### Data for films that contain gold: maximum atomic spin moment and density of states near the Fermi level

Calculations with LDA in SIESTA were performed for 8 films that contain gold, and the resulting maximum atomic spin moment and density of states near the Fermi level are collected in the table below. The structures used here were obtained beforehand by relaxation with PBEsol.

| crystal | crystal structure | film | max. spin moment of an atom (μB) | DOS within 0.2 eV of the Fermi level (states/eV per atom) |
|---|---|---|---|---|
| Ti3Au2Pd(110) | – | 7 Å, Pd at the surface | 0.5 | 1.4 |
| Mn2Au5(100) | C2/m | 4.5 Å | 4.1 | 0.5 |
| Ti3CuAu2(110) | – | 7 Å, Cu at the surface | 0.7 | 1.4 |
| MnAu4(110) | I4/m | 4.5 Å | 4.0 | 0.3 |
| NiAgAu(0001) | – | 14 Å, Ni at the surface | 0.5 | 1.3 |
| MnZn2Au(110) | P4/mmm | 7.8 Å | 3.5 | 0.6 |
| TiAu(110) | – | 7 Å, Au at the surface | 0.7 | 1.3 |
| Ti3Au2Pt(110) | – | 7 Å, Pt at the surface | 0.3 | 1.3 |

The largest maximum atomic spin moment in the table is found for Mn2Au5(100) (4.1 μB), the smallest for Ti3Au2Pt(110) (0.3 μB). Crystals with a higher density of states near the Fermi level mostly have a smaller maximum atomic spin moment. Ti3CuAu2(110) and Ti3Au2Pt(110) run against this tendency. Although Ti3CuAu2(110) has the higher density of states near the Fermi level (1.4 states/eV per atom, compared with 1.3 states/eV per atom for Ti3Au2Pt(110)), its maximum atomic spin moment of 0.7 μB is larger than the 0.3 μB of Ti3Au2Pt(110). The mean maximum atomic spin moment is 3.9 μB among the 3 crystals that contain manganese and 0.5 μB among those that do not.